Computed Poisson's ratio, Young's modulus and density of crystals of four elements

Here we list Poisson's ratio, Young's modulus and density for 10 crystals of four elements. The calculations used PET-OMAD-S and were run in UPET.

| crystal | structure | Poisson's ratio | Young's modulus (GPa) | density (g/cm³) |
|---|---|---|---|---|
| Mg6As2PBr3 | R32 | 0.35 | 40 | 3.12 |
| CaMg2AsN | P4/mmm | 0.19 | 150 | 3.49 |
| MgCdAsCl | P-6m2 | 0.36 | 43 | 4.10 |
| Li2Zn2AsP | P-4m2 | 0.20 | 113 | 4.32 |
| Mg2PbSe2S | Cmc2_1 | 0.40 | 18 | 4.41 |
| ZrTi2NbSi8 | Pm | 0.22 | 228 | 4.75 |
| GaIn2AsP2 | Cc | 0.29 | 82 | 4.96 |
| ZnSiSbAs | I2_12_12_1 | 0.26 | 88 | 4.99 |
| Ca2ZnWO6 | Fm-3m | 0.35 | 136 | 5.90 |
| ScNbGe2Te8 | Cm | 0.25 | 44 | 6.55 |

- Crystals with a higher Young's modulus mostly have a lower Poisson's ratio. There are exceptions.
- One exception is Ca2ZnWO6. It has a higher Young's modulus than ScNbGe2Te8 (136 GPa against 44 GPa), but its Poisson's ratio is higher (0.35 against 0.25).
- The highest Poisson's ratio belongs to Mg2PbSe2S (0.40). The lowest Poisson's ratio belongs to CaMg2AsN (0.19).